### Crystals that contain mercury: mean nearest-neighbour distance, density of states near the Fermi level and formation energy

Calculations with rev-vdW-DF2 in CP2K give the mean nearest-neighbour distance, density of states near the Fermi level and formation energy shown here. The set holds 11 crystals that contain mercury. Unlike the other values, the mean atomic mass is not computed. It is read off the formula.

```
crystal            mean nearest-neighbour distance (Å)  DOS within 0.2 eV of the Fermi level (states/eV per atom)  mean atomic mass (u)  formation energy (eV/atom)
HgSiB2C (Pmn2_1)                                 1.902                                                      0.130                  52.5                       0.465
HgSnS2 (P-6m2)                                   2.596                                                      0.179                  95.9                      −0.175
HgSnSe2 (P-6m2)                                  2.726                                                      0.210                 119.3                      −0.093
HgGeB2C (Pmn2_1)                                 1.959                                                      0.232                  61.4                       0.555
Hg3SnTeS3 (Pmm2)                                 2.794                                                      0.280                 118.0                      −0.165
HgSnB2C (Pmn2_1)                                 2.023                                                      0.300                  70.6                       0.683
Hg4SnTe4Se (R3m)                                 3.046                                                      0.390                 151.0                      −0.113
HgSnTeSe (P-6m2)                                 2.810                                                      0.397                 131.5                      −0.052
CdHg3TeS3 (Pmm2)                                 2.761                                                      0.420                 117.2                      −0.156
Hg5Te4Se (I4/mmm)                                2.970                                                      0.591                 159.2                      −0.116
NaSrInHg (P4/nmm)                                3.349                                                      0.620                 106.5                      −0.336
```

Look at mean nearest-neighbour distance and density of states near the Fermi level side by side. A larger mean nearest-neighbour distance usually comes with a higher density of states near the Fermi level. Take HgSnS2 and HgGeB2C. HgSnS2 has the larger mean nearest-neighbour distance, 2.596 Å against 1.959 Å. But its density of states near the Fermi level is lower, 0.179 states/eV per atom against 0.232 states/eV per atom.

The same happens with HgSnSe2 and HgSnB2C. Here HgSnSe2 has a larger mean nearest-neighbour distance (2.726 Å, compared with 2.023 Å for HgSnB2C). Its density of states near the Fermi level, however, is lower. The values are 0.210 states/eV per atom for HgSnSe2 and 0.300 states/eV per atom for HgSnB2C. Of all the crystals here, NaSrInHg has the largest mean nearest-neighbour distance. Its value is 3.349 Å. The smallest mean nearest-neighbour distance is that of HgSiB2C, 1.902 Å. Compare HgSnSe2 with CdHg3TeS3. Their mean nearest-neighbour distance values, 2.726 Å and 2.761 Å, nearly match. Their density of states near the Fermi level values, 0.210 states/eV per atom and 0.420 states/eV per atom, clearly do not. Here is a group series: HgSiB2C 1.902 Å, HgGeB2C 1.959 Å, HgSnB2C 2.023 Å. The mean nearest-neighbour distance increases from each crystal to the next.